Maximum atomic spin moment and maximum gap near the Fermi level of point defects in crystals that contain indium

The table below lists the maximum atomic spin moment and maximum gap near the Fermi level of 9 point defects in crystals that contain indium, all calculated with PBEsol+D3 in SIESTA 5.4.2. These values rest on structures that had already been relaxed with a different method, PBE.

\begin{tabular}{lrrrr}
\hline
crystal & crystal structure & defect & max. spin moment of an atom (μB) & max. gap near the Fermi level (eV) \\
\hline
Ga3InO6 & Cm & Ga vacancy (site 1 of 3), cell of 29 atoms & 0.65 & 0.78 \\
In2Ge2O7 & C2/m & 14.3\% N & 0.74 & 0.42 \\
AlGa4InN6 & P3m1 & Ga vacancy (site 2 of 4), cell of 35 atoms & 0.62 & 0.45 \\
AlInO3 & R32 & Al vacancy, cell of 39 atoms & 0.30 & 2.11 \\
AlGa2InO6 & R3 & Cd-doped, cell of 40 atoms & 0.13 & 1.69 \\
Al2GaInO6 & R3 & In vacancy, cell of 39 atoms & 0.51 & 2.64 \\
Al2InN3 & Cm & Al vacancy (site 2 of 4), cell of 35 atoms & 0.65 & 1.12 \\
In2O3 & R-3c & In vacancy, cell of 29 atoms & 0.56 & 0.65 \\
AlGaIn2O6 & R3 & Ga vacancy, cell of 39 atoms & 0.33 & 1.71 \\
\hline
\end{tabular}

By and large, the larger the maximum atomic spin moment, the smaller the maximum gap near the Fermi level. Not every pair fits. With a maximum atomic spin moment of 0.51 μB, the In vacancy in Al2GaInO6 is ahead of Cd-doped AlGa2InO6 at 0.13 μB, but its maximum gap near the Fermi level of 2.64 eV is larger than the 1.69 eV of Cd-doped AlGa2InO6. Among the 6 crystals that contain aluminium, the mean maximum gap near the Fermi level is 1.62 eV. For all the others it is 0.62 eV.